Transverse speed of sound, elastic constant C44 and lattice parameter a of crystals of space group Fm-3m that contain oxygen

The table covers 11 crystals of space group Fm-3m that contain oxygen. Their transverse speed of sound, elastic constant C44 and lattice parameter a were not measured but calculated, using r2SCAN as implemented in the unnamed code.

<table>
<tr><th>crystal</th><th>transverse speed of sound (km/s)</th><th>C44 (GPa)</th><th>a (Å)</th></tr>
<tr><td>Sr2LiReO6</td><td>3.073</td><td>74.51</td><td>7.848</td></tr>
<tr><td>TaAlPb2O6</td><td>3.191</td><td>118.68</td><td>7.846</td></tr>
<tr><td>Ba2InOsO6</td><td>3.283</td><td>82.21</td><td>8.237</td></tr>
<tr><td>KLaHf2O6</td><td>3.691</td><td>81.52</td><td>8.219</td></tr>
<tr><td>K2TaBiO6</td><td>3.954</td><td>86.45</td><td>8.142</td></tr>
<tr><td>KLaSn2O6</td><td>3.963</td><td>90.55</td><td>8.102</td></tr>
<tr><td>Sr2FeRuO6</td><td>3.993</td><td>92.88</td><td>7.860</td></tr>
<tr><td>BaLaTi2O6</td><td>4.143</td><td>104.22</td><td>7.926</td></tr>
<tr><td>KLaZr2O6</td><td>4.180</td><td>73.91</td><td>8.276</td></tr>
<tr><td>BaCaTi2O6</td><td>4.844</td><td>121.91</td><td>7.856</td></tr>
<tr><td>Ca2AlRuO6</td><td>4.864</td><td>106.58</td><td>7.574</td></tr>
</table>

KLaZr2O6 came out with the largest lattice parameter a (8.276 Å), while Ca2AlRuO6 had the smallest (7.574 Å). A larger lattice parameter a tended to go with a lower elastic constant C44 in this table. Not every pair followed it. KLaSn2O6 had a larger lattice parameter a than Sr2LiReO6 (8.102 Å against 7.848 Å), but an elastic constant C44 of 90.55 GPa, which was higher than the 74.51 GPa of Sr2LiReO6. With almost equal lattice parameters a, 7.860 Å for Sr2FeRuO6 and 7.856 Å for BaCaTi2O6, the two crystals still differed clearly in elastic constant C44: 92.88 GPa against 121.91 GPa.